The table below lists volume per atom, longitudinal speed of sound, Poisson's ratio and elastic constant C12 for 10 crystals that contain cobalt, all calculated with EAM in LAMMPS 22 Jul 2025.

```
crystal     structure  volume per atom (Å³)  longitudinal speed of sound (km/s)  Poisson's ratio  C12 (GPa)
Co2NiAg          P4mm                 12.85                                 4.7            0.349      77.69
Co2Ag          I4/mmm                 13.33                                 4.8            0.348      89.78
Co2Cu2Ag         R-3m                 12.92                                 4.4            0.371     100.70
Co2NiPd2          R3m                 12.82                                 4.9            0.349     132.47
CoCu3Pt2         P3m1                 12.44                                 3.9            0.366     135.45
FeCo3Ni3Pd      P-4m2                 11.65                                 5.1            0.337     137.83
Co2AgPd         P-6m2                 13.74                                 4.8            0.358     145.87
Co5Ni4Pt         P3m1                 11.40                                 5.0            0.340     155.06
Fe2Co5Ni3        P3m1                 11.12                                 5.3            0.340     156.39
Co6NiPt        P4/mmm                 11.45                                 4.9            0.352     161.04
```

Between Co2NiAg, at 77.69 GPa, and Co6NiPt, at 161.04 GPa, lie all other elastic constants C12 of the table. Crystals with a higher elastic constant C12 tend to have a smaller volume per atom. Against the trend, Co2AgPd combines a higher elastic constant C12 than Co2NiAg (145.87 GPa versus 77.69 GPa) with a larger volume per atom (13.74 Å³ versus 12.85 Å³).